### Point defects in crystals that contain cadmium compared by distance to the site's neighbours, change in volume per atom and maximum atomic spin moment

Here we turn to 10 point defects in crystals that contain cadmium. Their distance to the site's neighbours, change in volume per atom and maximum atomic spin moment, as calculated with r2SCAN in the unnamed plane-wave code, are listed in the table that follows.

```
crystal	crystal structure	defect	mean distance to neighbours (Å)	change in volume (%)	max. spin moment of an atom (μB)
CdSe	wurtzite	12.5% Ti	2.5952	-0.7	1.6
ZnCd3O4	P-43m	Cu-doped, cell of 32 atoms	1.9651	-0.1	0.6
CdSiN2	Pna2_1	C-doped, cell of 32 atoms	1.8400	1.0	0.4
MgCdSn2O6	R3	In-doped, cell of 40 atoms	2.1708	0.5	0.1
CdSiSnO5	C2/c	Ga-doped, cell of 32 atoms	1.8329	1.8	0.3
Mg2ZnCd3O6	Cm	Ni-doped, cell of 24 atoms	1.9631	-3.1	1.6
Cd2TeSe	P-4m2	V-doped, cell of 32 atoms	2.6491	-0.9	2.4
Cd2AgCCl	P4mm	Ni-doped, cell of 30 atoms	1.9091	-1.3	0.8
MgZn2Cd2S5	R3m	P-doped, cell of 40 atoms	2.4598	0.5	0.3
CdSiP2	I-42d	Bi-doped, cell of 40 atoms	2.7676	1.3	0.2
```

On the whole, crystals with a larger change in volume per atom tend to have a smaller maximum atomic spin moment, although the trend is not without exceptions. Looking closely, Ga-doped CdSiSnO5 and In-doped MgCdSn2O6 do not fit the pattern. The change in volume per atom is 1.8 % for Ga-doped CdSiSnO5 and 0.5 % for In-doped MgCdSn2O6, while the maximum atomic spin moment is 0.3 μB for Ga-doped CdSiSnO5 and 0.1 μB for In-doped MgCdSn2O6, so the maximum atomic spin moment of Ga-doped CdSiSnO5 is larger. Splitting the table into the 3 crystals that contain silicon and those that do not, we find mean values of the change in volume per atom of 1.4 % and -0.7 % respectively. In the table, Ga-doped CdSiSnO5 has the largest change in volume per atom and Ni-doped Mg2ZnCd3O6 the smallest, with values of 1.8 % and -3.1 % respectively.